### Elastic constant C33, Debye temperature and band gap of crystals of space group P-4m2

Calculations with PBEsol in VASP gave elastic constant C33, Debye temperature and band gap for 8 crystals of space group P-4m2, as tabulated below. Calculations with PBEsol usually give band gaps below the measured ones.

| crystal | C33 (GPa) | elastic Debye temperature (K) | band gap (eV) |
|---|---|---|---|
| LiAgGeN2 | 155 | 448.36 | 0.000 |
| AlInBi2 | 53 | 163.58 | 0.000 |
| CuInS2 | 97 | 283.96 | 0.000 |
| In2BiP | 67 | 179.14 | 0.000 |
| In3AuSb2Te2 | 60 | 169.31 | 0.000 |
| Al3GaSb2As2 | 89 | 311.93 | 0.744 |
| Mg3HgS4 | 66 | 258.15 | 1.772 |
| ZnBeS2 | 134 | 476.61 | 2.936 |

In most pairs of crystals, the one with the higher elastic constant C33 also has the higher Debye temperature. The tendency does not hold for LiAgGeN2 and ZnBeS2. With elastic constant C33 values of 155 GPa and 134 GPa, the Debye temperature of LiAgGeN2 is lower: 448.36 K against 476.61 K. Averaged over the 4 crystals that contain indium, elastic constant C33 is 69 GPa. Over the other crystals it is 111 GPa.